## Effective hole mass and minimum direct gap of crystals of space group Cmmm

The table lists the effective hole mass and minimum direct gap of 6 crystals of space group Cmmm, as calculated with PBEsol in SIESTA. The calculations were performed on structures previously relaxed at the r2SCAN level.

```json
[
  {"crystal": "YNbO4", "hole mass (mₑ)": 2.332, "minimum direct gap (eV)": 2.322},
  {"crystal": "ScNbO4", "hole mass (mₑ)": 2.055, "minimum direct gap (eV)": 2.114},
  {"crystal": "Si3SnO8", "hole mass (mₑ)": 1.348, "minimum direct gap (eV)": 3.248},
  {"crystal": "LaNbO4", "hole mass (mₑ)": 1.312, "minimum direct gap (eV)": 2.271},
  {"crystal": "YSc2InN4", "hole mass (mₑ)": 0.418, "minimum direct gap (eV)": 0.688},
  {"crystal": "Sc2AlInN4", "hole mass (mₑ)": 0.289, "minimum direct gap (eV)": 0.824}
]
```

Where the minimum direct gap is larger, the effective hole mass is, as a rule, larger too. An exception is formed by Si3SnO8 and YNbO4: the minimum direct gap of Si3SnO8 (3.248 eV) is larger than that of YNbO4 (2.322 eV), yet its effective hole mass (1.348 mₑ) is smaller than that of YNbO4 (2.332 mₑ).